Listed here are 11 crystals of two elements with their volume per atom, minimum direct gap, Young's modulus and elastic constant C12. The values come from calculations with PBEsol+D3, run in SIESTA.

\begin{tabular}{lrrrrr}
\hline
crystal & structure & volume per atom (Å³) & minimum direct gap (eV) & Young's modulus (GPa) & C12 (GPa) \\
\hline
InTe & P6\_3/mmc & 34.8 & 0.3 & 40 & 20 \\
MgTe & wurtzite & 32.9 & 2.6 & 28 & 35 \\
InSe & P6\_3/mmc & 29.0 & 0.3 & 40 & 24 \\
MgCl2 & CdI2 type & 21.7 & 5.5 & 38 & 19 \\
GaP & zinc blende & 20.2 & 2.0 & 124 & 59 \\
ZnS & zinc blende & 19.1 & 2.4 & 103 & 83 \\
ZnS & wurtzite & 18.7 & 2.6 & 83 & 76 \\
Li2S & antifluorite & 14.8 & 4.4 & 85 & 23 \\
MgO & zinc blende & 12.1 & 3.4 & 107 & 109 \\
GaN & zinc blende & 11.4 & 1.8 & 254 & 141 \\
Si3N4 & I-43d & 9.6 & 4.0 & 366 & 197 \\
\hline
\end{tabular}

The Young's modulus and the volume per atom mostly move in opposite directions in this table. Against the trend, GaP combines a higher Young's modulus than Li2S (124 GPa versus 85 GPa) with a larger volume per atom (20.2 Å³ versus 14.8 Å³).